**Lattice parameter c, mean nearest-neighbour distance and band gap of crystals of space group P31m**

We used SIESTA with WC to calculate the lattice parameter c, mean nearest-neighbour distance and band gap of 10 crystals of space group P31m, and the table summarizes what came out. The mean atomic mass listed in the table is taken from the formula rather than from the calculations.

\begin{tabular}{lrrrr}
\hline
crystal & c (Å) & mean nearest-neighbour distance (Å) & band gap (eV) & mean atomic mass (u) \\
\hline
In6SbAs2P3 & 7.0591 & 2.60 & 0.0 & 88 \\
LiAl3Ag2Te6 & 7.5179 & 2.76 & 0.2 & 89 \\
AlIn5N6 & 5.6268 & 2.06 & 0.3 & 57 \\
Zn6Te3Se2S & 6.7026 & 2.44 & 0.6 & 80 \\
ScIn5N6 & 5.6940 & 2.14 & 0.7 & 59 \\
ZnCd5Te6 & 7.3610 & 2.73 & 0.9 & 116 \\
MgZn2Si3N6 & 5.2573 & 1.79 & 1.0 & 27 \\
AlGa3In2N6 & 5.3580 & 1.96 & 1.2 & 46 \\
Al2Ga3InN6 & 5.2213 & 1.94 & 2.1 & 38 \\
Al5GaN6 & 5.0458 & 1.90 & 3.8 & 24 \\
\hline
\end{tabular}

Of all the crystals listed, Al5GaN6 has the largest band gap (3.8 eV) and In6SbAs2P3 the smallest (0.0 eV). The band gap tends to run against the lattice parameter c, being smaller for most crystals whose lattice parameter c is larger. ZnCd5Te6 and AlIn5N6 run against this tendency. Although the lattice parameter c of ZnCd5Te6 is larger, 7.3610 Å as against 5.6268 Å, its band gap (0.9 eV) is larger than that of AlIn5N6 (0.3 eV). Taken as a group, the 3 crystals that contain gallium average 2.4 eV in band gap, against 0.5 eV for all other entries.